This table gives calculated values of the lattice parameter b, mean nearest-neighbour distance, formation energy and density for 13 crystals of space group Cm that contain nitrogen. The calculations were carried out with PBE+D3(BJ) in CP2K 2026.2.

```
crystal       b (Å)  mean nearest-neighbour distance (Å)  formation energy (eV/atom)  density (g/cm³)
Al3In2As4N   3.9848                               2.2908                       -0.29            4.689
GaB3As2N2    2.5800                               1.6778                       -0.18            4.467
Al4B4P7N     3.4192                               1.9902                       -0.22            2.746
Al4In4P7N    3.9398                               2.3085                       -0.35            3.853
InB5PN5      2.5310                               1.5505                       -0.84            2.972
GaB5PN5      2.5004                               1.5246                       -0.90            2.592
Al3Ga2InN6   3.2050                               1.9226                       -0.91            4.970
GaB3P2N2     2.5174                               1.6360                       -0.25            3.321
Ga2In4As3N3  3.8875                               2.2566                        0.04            6.032
AlB5PN5      2.5073                               1.5206                       -0.92            2.114
GaB3Sb2N2    2.7029                               1.7556                        0.04            5.156
Al4Ga4P7N    3.7855                               2.2519                       -0.48            3.372
Al5InN6      3.1692                               1.9040                       -1.22            4.109
```

Among the crystals in the table, Al4In4P7N has the largest mean nearest-neighbour distance, at 2.3085 Å, and AlB5PN5 the smallest, at 1.5206 Å. A larger lattice parameter b usually goes together with a larger mean nearest-neighbour distance in this table.

The comparison of Al3In2As4N with Al4In4P7N runs against this pattern. Although Al3In2As4N has a larger lattice parameter b (3.9848 Å versus 3.9398 Å), its mean nearest-neighbour distance of 2.2908 Å is smaller than that of Al4In4P7N (2.3085 Å). The mean nearest-neighbour distance increases steadily along the series AlB5PN5 1.5206 Å, GaB5PN5 1.5246 Å, InB5PN5 1.5505 Å, in which one element is replaced by the next one down its group.

Whether all of these crystals can be prepared is not something calculations of this kind can show. Some of them have so far been described only in theory.